The shear modulus and mean nearest-neighbour distance shown here for 12 crystals of space group Pmn2_1 were obtained by calculation, with MACE-MPA-0+D3(BJ) as the method and MACE as the program.

```json
[
  {"crystal": "AlHO2", "shear modulus (GPa)": 142.13, "mean nearest-neighbour distance (Å)": 1.361},
  {"crystal": "CdBi2O6", "shear modulus (GPa)": 46.81, "mean nearest-neighbour distance (Å)": 2.146},
  {"crystal": "HfGeO4", "shear modulus (GPa)": 102.55, "mean nearest-neighbour distance (Å)": 1.950},
  {"crystal": "WMoTeS3", "shear modulus (GPa)": 32.18, "mean nearest-neighbour distance (Å)": 2.457},
  {"crystal": "InAlN2", "shear modulus (GPa)": 71.68, "mean nearest-neighbour distance (Å)": 1.944},
  {"crystal": "LiGaS2", "shear modulus (GPa)": 20.83, "mean nearest-neighbour distance (Å)": 2.248},
  {"crystal": "GaAlAs2", "shear modulus (GPa)": 36.08, "mean nearest-neighbour distance (Å)": 2.453},
  {"crystal": "InBN2", "shear modulus (GPa)": 97.35, "mean nearest-neighbour distance (Å)": 1.721},
  {"crystal": "HfSiO4", "shear modulus (GPa)": 127.07, "mean nearest-neighbour distance (Å)": 1.860},
  {"crystal": "In2TeSe", "shear modulus (GPa)": 12.46, "mean nearest-neighbour distance (Å)": 2.708},
  {"crystal": "ZrGeO4", "shear modulus (GPa)": 90.54, "mean nearest-neighbour distance (Å)": 1.956},
  {"crystal": "GaInSe2", "shear modulus (GPa)": 18.55, "mean nearest-neighbour distance (Å)": 2.524}
]
```

No crystal in the table exceeds AlHO2 in shear modulus, which reaches 142.13 GPa there, and none falls below In2TeSe, at 12.46 GPa. On the whole, crystals with a higher shear modulus have a smaller mean nearest-neighbour distance, though there are exceptions. HfGeO4 does not fit this tendency: its shear modulus is higher than that of InAlN2 (102.55 GPa against 71.68 GPa), yet its mean nearest-neighbour distance is larger (1.950 Å against 1.944 Å). The 5 crystals that contain oxygen have a mean shear modulus of 101.82 GPa, the others one of 41.30 GPa.